**Comparing bulk moduli across crystals that contain nitrogen**

The table gives calculated bulk moduli for 14 crystals that contain nitrogen. The calculations were done in SevenNet at the SevenNet-l3i5 level. Unlike the other columns, the mean atomic mass is taken from the formula and not from the calculations.

```
crystal	structure	mean atomic mass (u)	bulk modulus (GPa)
GaBAsN	P3m1	42.37	88
ZrWN2	P-3m1	75.77	326
YScAlN3	P3m1	33.81	180
AlN	zinc blende	20.49	205
AlN	rock salt	20.49	269
Zr2HfMoN4	Pmm2	64.11	266
Sc5AlN6	P31m	27.98	142
Hf4W2C3N3	Pm	96.64	271
Zr2HfN3	P-3m1	67.16	247
Na3Ga2In3N6	P-6	45.49	64
Mn6CoIrN2	Fm-3m	60.88	119
TiVN2	P4/mmm	31.71	274
Sc3Al2InN6	Cm	32.31	192
ZrHfTi2N4O2	P1	45.35	201
```

Comparing the mean atomic mass with the bulk modulus does not show a clear pattern for these crystals. We split the table into the 4 crystals that contain zirconium and the others. The mean bulk modulus is 260 GPa for the first group and 180 GPa for the second. The bulk modulus ranges from 64 GPa for Na3Ga2In3N6 up to 326 GPa for ZrWN2. One limitation is that calculations like this say nothing about whether each crystal can be made. Some are so far only on paper.